# Volume per atom, density and formation energy of crystals of four elements

The table lists the volume per atom, density and formation energy of 15 crystals of four elements, calculated with LDA in the unnamed plane-wave code. The column of mean atomic mass is taken from the formula alone.

```
crystal	structure	mean atomic mass (u)	volume per atom (Å³)	density (g/cm³)	formation energy (eV/atom)
SiGe2SnO8	C2/m	35	9.37	6.205	-2.240
Ca2Cu3Cl2O4	I4/mmm	37	14.75	4.152	-1.715
ZrTi4Nb3N8	R3m	42	9.86	7.091	-1.856
BaTi2SnO7	Imma	42	11.97	5.847	-2.870
CaCoNiSi2	I-4m2	43	14.22	4.997	-0.717
MnCd2NiO4	P3m1	50	13.19	6.335	-0.987
SrLaCuO4	I4mm	51	12.45	6.745	-2.580
Co2PdIrSi8	P2/m	53	13.65	6.499	-0.527
Al2Ga2As3P	R3m	56	21.53	4.330	-0.411
GaAgSO	R3m	56	13.63	6.873	-0.742
Sr3CdIrO6	R-3c	60	13.45	7.446	-2.326
Hf5WMo2N8	Pm	86	10.72	13.357	-1.481
NiPtSiGe	Pm	89	13.80	10.665	-0.527
GaInTeSe2	R3m	94	23.89	6.535	-0.336
NiPt2IrSi2	R-3m	116	14.46	13.345	-0.152
```

Broadly, formation energy and volume per atom rise together, so a higher formation energy usually means a larger volume per atom. Co2PdIrSi8 goes against this: its formation energy is higher than that of Ca2Cu3Cl2O4 (-0.527 eV/atom against -1.715 eV/atom), yet its volume per atom is smaller (13.65 Å³ against 14.75 Å³). Of all entries, GaInTeSe2 has the largest volume per atom, at 23.89 Å³, while SiGe2SnO8 has the smallest, at 9.37 Å³. For the 3 crystals that contain gallium, the volume per atom averages 19.68 Å³. For the others it averages 12.66 Å³.